### Crystals with the zinc-blende structure: band gaps

For this exercise I calculated the band gaps of 10 crystals with the zinc-blende structure with PW91, running Quantum ESPRESSO, and collected the results in the table below. The crystal structures come from an earlier relaxation with PBEsol. The formula alone fixes the mean atomic mass, so this column does not depend on the calculations.

| crystal | band gap (eV) | mean atomic mass (u) |
|---|---|---|
| GaN | 1.79 | 42 |
| InAs | 0.00 | 95 |
| SiGe | 0.58 | 50 |
| TaAs | 0.00 | 128 |
| HgS | 0.00 | 116 |
| AlAs | 1.47 | 51 |
| InP | 0.62 | 73 |
| MoN | 0.00 | 55 |
| ZnSe | 1.33 | 72 |
| GaSb | 0.00 | 96 |

A similar mean atomic mass does not guarantee a similar band gap. For SiGe I get 50 u and 0.58 eV, for AlAs 51 u and 1.47 eV. As a rule, where the mean atomic mass is higher, the band gap is smaller. Among the exceptions I count InP and MoN. Here the crystal with the higher mean atomic mass, InP (73 u against 55 u), has the larger band gap (0.62 eV against 0.00 eV). ZnSe and SiGe likewise go against the trend. I get 72 u and 50 u for the mean atomic mass of ZnSe and SiGe, so ZnSe has the higher mean atomic mass. Its band gap, however, is larger: 1.33 eV for ZnSe and 0.58 eV for SiGe.